Calculations with LDA in GPAW 26.7.0 gave the density of states near the Fermi level and maximum atomic spin moment of 7 point defects in crystals that contain iron, which are listed in the table. The geometries came from an earlier relaxation with PBE.

```
crystal	crystal structure	defect	DOS within 0.4 eV of the Fermi level (states/eV per atom)	max. spin moment of an atom (μB)
FeCu2GeS4	I-42m	Nb-doped, cell of 32 atoms	0.44	2.97
FeB	Pnma	25% Co	0.80	1.18
Fe7Co	Im-3m	Pt-doped, cell of 32 atoms	0.92	2.39
HfFe2	cubic Laves	12.5% Zr	0.96	1.72
Al2Fe3Mo3C2	P-4m2	16.7% Cr	0.96	1.61
Fe	bcc	Mn-doped, cell of 32 atoms	1.03	2.25
FeRh	CsCl type	25% Mn	1.12	3.42
```

FeRh with 25% Mn had the largest maximum atomic spin moment, at 3.42 μB, and FeB with 25% Co the smallest, at 1.18 μB. In this set, the maximum atomic spin moment did not follow the density of states near the Fermi level in any clear way.